This page gathers density of states near the Fermi level and work function for 11 films with (11-20) faces. None of these numbers are measured. They come from HSE06 calculations run in VASP 6.6.1. Before running these calculations, we relaxed all structures with r2SCAN.

```
crystal         crystal structure    film  DOS within 0.2 eV of the Fermi level (states/eV per atom)  work function (eV)
InAgSe2(11-20)               R-3m   5.9 Å                                                      0.136                4.88
AlB2(11-20)                P6/mmm   9.0 Å                                                      0.165                4.90
CaSi2(11-20)                 R-3m   7.7 Å                                                      0.168                3.53
BaSi2(11-20)            CdI2 type  10.1 Å                                                      0.195                3.00
TiTaCN(11-20)                 R3m   4.6 Å                                                      0.258                3.79
In2TeSe(11-20)               R-3m   4.2 Å                                                      0.280                4.92
In3Pd2(11-20)               P-3m1   9.1 Å                                                      0.302                4.38
ZnCuTe2(11-20)               P3m1   6.2 Å                                                      0.398                5.70
HfBe2(11-20)               P6/mmm   5.7 Å                                                      0.475                4.43
ScAuSi(11-20)               P-6m2   4.2 Å                                                      0.506                4.34
TaNbC(11-20)                 P3m1   4.7 Å                                                      0.519                3.44
```

We do not see any clear link between density of states near the Fermi level and work function for these crystals. AlB2(11-20) and CaSi2(11-20) almost match in density of states near the Fermi level, at 0.165 states/eV per atom and 0.168 states/eV per atom, but differ clearly in work function, at 4.90 eV and 3.53 eV. The highest density of states near the Fermi level in the table belongs to TaNbC(11-20) (0.519 states/eV per atom). The lowest density of states near the Fermi level belongs to InAgSe2(11-20) (0.136 states/eV per atom).